Crystals of space group I-4m2 and their estimated Vickers hardness and elastic constant C44

The table lists the estimated Vickers hardness and elastic constant C44 of 9 crystals of space group I-4m2. All values were calculated with PBEsol in GPAW.

```
crystal     estimated Vickers hardness (GPa)  C44 (GPa)
SiGe                                     8.4      66.98
Al2BSbAs2                                6.0      43.46
GaIn2Sb3                                 3.5      29.96
AlIn2P3                                  5.5      47.56
Al2InSbAs2                               4.7      40.54
Si2Ge                                    8.7      69.89
Al2InAs2N                                5.4      39.53
B3SbAs2                                 16.6     128.56
GaB2SbAs2                               10.8      83.89
```

As a rule, a higher estimated Vickers hardness goes with a higher elastic constant C44 in this table. An exception is Al2BSbAs2. Its estimated Vickers hardness of 6.0 GPa is higher than the 5.5 GPa of AlIn2P3. Its elastic constant C44 of 43.46 GPa is lower than the 47.56 GPa of AlIn2P3. The mean elastic constant C44 is 39.40 GPa for the 4 crystals that contain indium. It is 78.56 GPa for the others.

Whether all of these crystals can be made is not answered by such calculations. Some of them have only been studied on paper.